## Computed volume per atom and formation energy of selected crystals of three elements

The table lists the volume per atom and formation energy of 14 crystals of three elements, calculated with AM05 in SIESTA. The mean atomic masses listed are formula-based values, not calculation results.

```
crystal      structure  volume per atom (Å³)  mean atomic mass (u)  formation energy (eV/atom)
Ca3ZnO4          Pm-3m                 12.79                 31.20                     -2.6050
ZnCd3Au4          R-3m                 17.38                148.81                     -0.1082
Ti2WSi2         P4/mbm                 14.45                 67.15                     -0.7667
LaAl3Au           I4mm                 20.46                 83.37                     -0.6237
LiAgF             P2/m                 13.22                 44.60                     -1.5021
VSn3O8            Immm                 11.90                 44.59                     -1.8021
TiNiSb    half-Heusler                 16.93                 76.11                     -0.4526
Y2Ga3N5           R-3m                 11.46                 45.70                     -0.8276
HfWS5             I4mm                 33.80                 74.66                     -0.4684
Mg2Zn3S5           R3m                 21.18                 40.51                     -0.9212
Ga2PN             P3m1                 15.80                 46.11                     -0.2583
Ga2Au2C3           R3m                 14.02                 81.35                      1.1462
SrSbBr            Fdd2                 34.32                 96.43                     -1.0068
ScAlO3            C2/m                 11.23                 23.99                     -3.2696
```

In most cases the mean atomic mass is higher where the formation energy is higher. Ga2PN deviates from this trend: its formation energy (-0.2583 eV/atom) exceeds that of SrSbBr (-1.0068 eV/atom), yet its mean atomic mass (46.11 u) is lower than that of SrSbBr (96.43 u). Crystals that contain oxygen (3 in total) show a mean formation energy of -2.5589 eV/atom, compared with -0.5263 eV/atom for the others.